## Density, density of states near the Fermi level and lattice parameter a of crystals with the rock-salt structure that contain arsenic

Table of density, density of states near the Fermi level and lattice parameter a for 6 crystals with the rock-salt structure that contain arsenic. The calculations were done in VASP with revTPSS. The mean atomic mass is not a calculated result. It follows directly from the formula.

```
crystal	density (g/cm³)	mean atomic mass (u)	DOS within 0.2 eV of the Fermi level (states/eV per atom)	a (Å)
BAs	5.976	42.9	0.38	4.57
AlAs	4.677	51.0	0.37	5.25
YAs	5.588	81.9	0.11	5.80
InAs	6.939	94.9	0.56	5.66
SnAs	6.852	96.8	0.32	5.73
AsTe	6.640	101.3	0.53	5.87
```

AsTe comes out with the largest lattice parameter a, 5.87 Å. The smallest lattice parameter a belongs to BAs, at 4.57 Å. Roughly speaking, lattice parameter a follows mean atomic mass: a higher mean atomic mass mostly goes with a larger lattice parameter a. Compare InAs with YAs: mean atomic mass is 94.9 u and 81.9 u, lattice parameter a is 5.66 Å and 5.80 Å. So InAs has the higher mean atomic mass but the smaller lattice parameter a.